### Calculated outward shift of the neighbours, maximum shift of a host atom and defect formation energy: sulfur vacancies

For each of 10 sulfur vacancies, the table gives outward shift of the neighbours, maximum shift of a host atom and defect formation energy. These are PBEsol results obtained with VASP.

\begin{tabular}{lrrrrr}
\hline
crystal & crystal structure & defect & mean outward shift of neighbours (Å) & max. shift of a host atom (Å) & defect formation energy (eV) \\
\hline
Zn2Cd2SeS3 & P3m1 & S vacancy (site 2 of 3), cell of 31 atoms & -0.260 & 0.486 & 2.51 \\
Cs4Au6S5 & P31m & S vacancy (3-fold site), cell of 29 atoms & -0.278 & 0.495 & 1.56 \\
Ga2NiS4 & – & S vacancy (4-fold site), sheet, cell of 27 atoms & -0.335 & 1.337 & 1.17 \\
Zn3Hg2SeS4 & R3m & S vacancy (site 2 of 4), cell of 29 atoms & -0.357 & 0.599 & 1.31 \\
Al4TeSeS2 & – & S vacancy (site 2 of 2), sheet, cell of 31 atoms & -0.280 & 0.538 & 2.98 \\
ReMoS4 & – & S vacancy (next to 2 Mo and 1 Re), sheet, cell of 35 atoms & 0.096 & 0.278 & 1.30 \\
BaHfS3 & I4/mcm & S vacancy (6-fold site), cell of 29 atoms & 0.275 & 0.275 & 3.37 \\
BeCd3Se2S2 & P3m1 & S vacancy (next to 4 Cd), cell of 31 atoms & -0.373 & 0.593 & 2.65 \\
MgHgS2 & R3m & S vacancy (next to 1 Hg and 3 Mg), cell of 27 atoms & -0.202 & 1.236 & 2.48 \\
NbS & NiAs type & S vacancy, cell of 35 atoms & 0.030 & 0.061 & 0.73 \\
\hline
\end{tabular}

The S vacancy in BaHfS3 has the largest outward shift of the neighbours in the table (0.275 Å), the S vacancy in BeCd3Se2S2 the smallest (−0.373 Å). As a tendency, maximum shift of a host atom is smaller in crystals whose outward shift of the neighbours is larger. One exception: the S vacancy in MgHgS2, with outward shift of the neighbours −0.202 Å, has a maximum shift of a host atom of 1.236 Å, while the S vacancy in Al4TeSeS2, with outward shift of the neighbours −0.280 Å, has 0.538 Å. So the S vacancy in MgHgS2 has the larger outward shift of the neighbours but its maximum shift of a host atom is larger. The defects are neutral. Energies refer to atoms exchanged with the pure elements.